Density, mean nearest-neighbour distance and formation energy in a set of crystals of space group P-3m1 that contain selenium

Here I have collected density, mean nearest-neighbour distance and formation energy for 9 crystals of space group P-3m1 that contain selenium. All values were calculated with PBE, using GPAW.

```
crystal,density (g/cm³),mean nearest-neighbour distance (Å),formation energy (eV/atom)
PtTeSe,9.53,2.6361,-0.36
HgPb2Se3,8.43,3.0138,-0.39
ZnPb2Se3,7.61,2.9142,-0.47
Pb3SeS2,7.58,3.0210,-0.55
Pb6SeS5,7.47,3.0100,-0.55
BaAg2Se2,6.22,2.8767,-0.88
Sn3Se2S,5.66,2.9768,-0.42
Sn3SeS2,5.36,2.9418,-0.41
Ge3SeS2,4.79,2.7394,-0.22
```

Of all entries, PtTeSe shows the highest density (9.53 g/cm³) and Ge3SeS2 the lowest (4.79 g/cm³). Sorting by density does not bring the mean nearest-neighbour distances into any recognisable order.

The mean density is 6.17 g/cm³ for the 5 crystals that contain sulfur and 7.95 g/cm³ for the rest. For Ge3SeS2 4.79 g/cm³, Sn3SeS2 5.36 g/cm³, Pb3SeS2 7.58 g/cm³, only one element changes, moving down a group, and the density rises throughout.